I calculated the ionisation energy, minimum direct gap, energy above the bulk and electron affinity of 9 single layers with vdW-DF-C09, running SIESTA 5.4.2, and set out the values in the table below.

\begin{tabular}{lrrrr}
\hline
crystal & ionisation energy (eV) & minimum direct gap (eV) & energy above the bulk (J/m²) & electron affinity (eV) \\
\hline
PbO & 4.41 & 2.6 & 0.442 & 1.78 \\
SnO & 5.25 & 3.2 & 0.621 & 2.26 \\
Bi2Te3 & 5.37 & 1.3 & 0.448 & 4.30 \\
MoSe2 & 5.48 & 1.5 & 0.471 & 3.93 \\
ZrHf2Se6 & 5.64 & 0.6 & 0.424 & 5.14 \\
PtSe2 & 5.82 & 1.5 & 0.492 & 4.51 \\
TiBrN & 6.08 & 0.6 & 0.364 & 5.52 \\
Na2SnH6O6 & 6.08 & 4.0 & 0.669 & 2.10 \\
YIO & 6.30 & 4.0 & 0.337 & 2.83 \\
\hline
\end{tabular}

The electron affinity ranges from 1.78 eV for PbO to 5.52 eV for TiBrN. On the whole, crystals with a larger electron affinity have a smaller minimum direct gap, although there are exceptions. I note an exception in YIO and PbO. Although YIO has a larger electron affinity (2.83 eV) than PbO (1.78 eV), its minimum direct gap of 4.0 eV is larger than the 2.6 eV found for PbO.